Below are the calculated formation energy and effective hole mass of 15 crystals that contain hafnium. The calculations used PBEsol as implemented in GPAW 26.7.0. The mean atomic mass in the table comes from the formula of each crystal rather than from the calculations.

| crystal | structure | mean atomic mass (u) | formation energy (eV/atom) | hole mass (mₑ) |
|---|---|---|---|---|
| Hf3TiSe8 | P1 | 101.26 | -1.11 | 0.245 |
| ZrHfTiSiS8 | I-4 | 50.18 | -1.16 | 0.619 |
| HfSi2Ge3Sn2O16 | Pmm2 | 39.41 | -2.12 | 1.478 |
| HfSnO3 | cubic perovskite | 69.04 | -2.42 | 0.380 |
| HfSnO4 | P-4m2 | 60.20 | -2.57 | 1.627 |
| Hf2SiSnO8 | Imm2 | 52.65 | -2.76 | 1.701 |
| SrHfTiPbO6 | Pmmm | 61.72 | -2.86 | 0.483 |
| HfSiO4 | P321 | 45.10 | -2.92 | 1.523 |
| HfSiO4 | Cmmm | 45.10 | -2.95 | 1.672 |
| MgHfAl2O6 | R32 | 35.28 | -3.01 | 0.801 |
| HfTi3O8 | P2/m | 37.51 | -3.17 | 2.203 |
| ZrHfTiSiO8 | I-4m2 | 39.47 | -3.21 | 4.885 |
| BaSrHfTiO6 | F-43m | 54.73 | -3.29 | 1.180 |
| Zr2HfSiO8 | I-42m | 43.08 | -3.35 | 2.010 |
| HfO2 | Pca2_1 | 70.16 | -3.54 | 1.919 |

The largest effective hole mass in the table belongs to ZrHfTiSiO8 (4.885 mₑ), the smallest to Hf3TiSe8 (0.245 mₑ). There is a general tendency for a larger effective hole mass to go with a lower formation energy. The tendency does not hold for Hf2SiSnO8 and BaSrHfTiO6. Although the effective hole mass of Hf2SiSnO8 is larger (1.701 mₑ compared with 1.180 mₑ), its formation energy of -2.76 eV/atom is higher than the -3.29 eV/atom of BaSrHfTiO6. Likewise, HfSi2Ge3Sn2O16 has the larger effective hole mass when set against SrHfTiPbO6, at 1.478 mₑ versus 0.483 mₑ, while its formation energy, at -2.12 eV/atom, is higher than the -2.86 eV/atom of SrHfTiPbO6. Among the 3 crystals that contain zirconium, the effective hole mass averages 2.505 mₑ. For the remaining crystals, the average is 1.268 mₑ.